The table below lists the surface energy and density of states near the Fermi level of 17 films that contain nickel, which I calculated with PBEsol in VASP.

| crystal | crystal structure | film | surface energy (J/m²) | DOS within 0.2 eV of the Fermi level (states/eV per atom) |
|---|---|---|---|---|
| Ni2CuIr(110) | Pmmm | 6.3 Å | 2.22 | 1.64 |
| TiNi(010) | P2_1/m | 6.0 Å | 2.44 | 1.35 |
| NiMo3(111) | Cu3Au type | 4.4 Å | 2.79 | 1.10 |
| Fe3Ni2(110) | C2/m | 3.7 Å | 2.75 | 1.09 |
| NiW2(001) | I4/mmm | 8.3 Å | 3.55 | 1.06 |
| FeNi(11-20) | WC type | 6.2 Å | 2.62 | 1.05 |
| HfCoNiSi2(010) | C2/m | 7.4 Å | 2.66 | 1.00 |
| HfVNiSi2(100) | I-4m2 | 7.5 Å | 2.19 | 0.95 |
| VCo2NiSi2(010) | P2_1/m | 7.1 Å | 2.71 | 0.82 |
| GaNi2As(100) | Pmn2_1 | 3.4 Å | 1.31 | 0.80 |
| Al4Ni(110) | I4/m | 4.3 Å | 1.31 | 0.69 |
| Mg4Ni3(001) | C2/m | 16.0 Å | 1.23 | 0.62 |
| Ni2Si(111) | antifluorite | 15.2 Å | 1.61 | 0.61 |
| YNi2P2(100) | I4/mmm | 7.7 Å | 1.75 | 0.51 |
| NiPdSiGe(100) | Pmn2_1 | 6.8 Å | 1.63 | 0.43 |
| LaNiBP(100) | P4/nmm | 8.1 Å | 1.30 | 0.42 |
| NiPdSi2(110) | P4mm | 9.1 Å | 1.01 | 0.26 |

In terms of surface energy, NiW2(001) was at the top with 3.55 J/m² and NiPdSi2(110) at the bottom with 1.01 J/m². Crystals with a higher surface energy mostly had a higher density of states near the Fermi level as well. This did not hold for NiW2(001) compared with Ni2CuIr(110). With a higher surface energy of 3.55 J/m² against 2.22 J/m², NiW2(001) still had a lower density of states near the Fermi level, 1.06 states/eV per atom against 1.64 states/eV per atom. YNi2P2(100) and GaNi2As(100) broke the trend as well: YNi2P2(100) had the higher surface energy (1.75 J/m² against 1.31 J/m²), yet its density of states near the Fermi level was lower than that of GaNi2As(100) (0.51 states/eV per atom against 0.80 states/eV per atom). Ni2CuIr(110) and HfVNiSi2(100) had nearly the same surface energy (2.22 J/m² and 2.19 J/m²) but clearly different density of states near the Fermi level: 1.64 states/eV per atom against 0.95 states/eV per atom.